Results for crystals that contain tellurium: minimum direct gap, maximum zone-centre phonon frequency without LO shift and refractive index

We consider 8 crystals that contain tellurium. Their minimum direct gap, maximum zone-centre phonon frequency without LO shift and refractive index were computed in the unnamed code at the r2SCAN level and are listed below.

| crystal | minimum direct gap (eV) | max. phonon at Γ, no LO shift (cm⁻¹) | long-wavelength refractive index |
|---|---|---|---|
| AlAgTe2 (I-42d) | 1.7 | 313.3 | 2.8 |
| Zn4Te3Se (Pm) | 1.3 | 201.7 | 2.7 |
| TaCuAg2Te4 (P-42m) | 1.8 | 209.0 | 2.6 |
| Mg2AlAuTe4 (I-42m) | 1.7 | 305.9 | 2.6 |
| Mg2AlAgTe4 (I-42m) | 2.3 | 307.2 | 2.5 |
| Mg3ZnTe4 (P-43m) | 2.4 | 275.1 | 2.4 |
| NaLiTe (P4/nmm) | 3.0 | 360.4 | 2.2 |
| Mg6TeSe5 (P3m1) | 2.3 | 329.9 | 2.1 |

At the top of the range lies NaLiTe, with a minimum direct gap of 3.0 eV. At the bottom lies Zn4Te3Se, with 1.3 eV. An inverse trend is visible. Crystals with a higher refractive index mostly show a smaller minimum direct gap. Mg3ZnTe4 is an exception. Its refractive index is higher than that of Mg6TeSe5 (2.4 against 2.1). Yet its minimum direct gap, 2.4 eV, is larger than that of Mg6TeSe5, 2.3 eV.